### Computed band gap, formation energy and mean nearest-neighbour distance of crystals that contain bismuth

The table lists the band gap, formation energy and mean nearest-neighbour distance of 10 crystals that contain bismuth, calculated with PBE+D3(BJ) in GPAW. The mean atomic mass is determined by the formula and is independent of the calculations.

| crystal | structure | band gap (eV) | formation energy (eV/atom) | mean nearest-neighbour distance (Å) | mean atomic mass (u) |
|---|---|---|---|---|---|
| CuBiO2 | P4mm | 0.0 | -0.703 | 2.12 | 76.1 |
| TaBiCl8 | P2 | 2.3 | -1.299 | 2.40 | 67.4 |
| LaBiS2O | P4/nmm | 0.8 | -1.873 | 2.52 | 85.6 |
| VBiSe4 | Cm | 0.0 | -0.306 | 2.55 | 96.0 |
| VBiSe4 | P2/m | 0.0 | -0.376 | 2.56 | 96.0 |
| NbBiBr8 | C2/m | 0.4 | -0.972 | 2.60 | 94.1 |
| GaBi | zinc blende | 0.0 | 0.044 | 2.75 | 139.4 |
| Bi2SeS2 | P2/m | 0.3 | -0.459 | 2.80 | 112.2 |
| Bi3Te2Se | P3m1 | 0.2 | -0.230 | 3.03 | 160.2 |
| BaLiBi | P-62m | 0.5 | -0.825 | 3.28 | 117.8 |

Crystals with a higher formation energy generally have a smaller band gap. One departure from the trend concerns Bi3Te2Se and CuBiO2. The formation energy is -0.230 eV/atom for Bi3Te2Se and -0.703 eV/atom for CuBiO2, while the band gap is 0.2 eV and 0.0 eV respectively, so the band gap of Bi3Te2Se is larger.